**A survey of band gaps in crystals of two elements**

For 12 crystals of two elements, we collect here the band gaps as calculated with HSE06 using VASP. Only the mean atomic mass is not computed here. It is fixed by the formula of each crystal.

```
crystal     structure  mean atomic mass (u)  band gap (eV)
PbS         NiAs type                   120           0.32
KCl       zinc blende                    37           6.02
Na2S     antifluorite                    26           3.52
NaCl           I4/mmm                    29           6.47
PbTe         P6_3/mmc                   167           1.55
InSb      zinc blende                   118           0.44
SnTe      zinc blende                   123           0.29
KI        zinc blende                    83           4.88
CsCl        rock salt                    84           6.16
GaN          wurtzite                    42           3.22
KBr       zinc blende                    60           5.39
SnI2         fluorite                   124           2.44
```

- In this set the band gap and the mean atomic mass pull in opposite directions: where the band gap is larger, the mean atomic mass is mostly lower.
- CsCl does not fit this tendency: its band gap is larger than that of Na2S (6.16 eV against 3.52 eV), yet its mean atomic mass is higher (84 u against 26 u).
- The mean band gap is 6.22 eV among the 3 crystals that contain chlorine and 2.45 eV among the rest.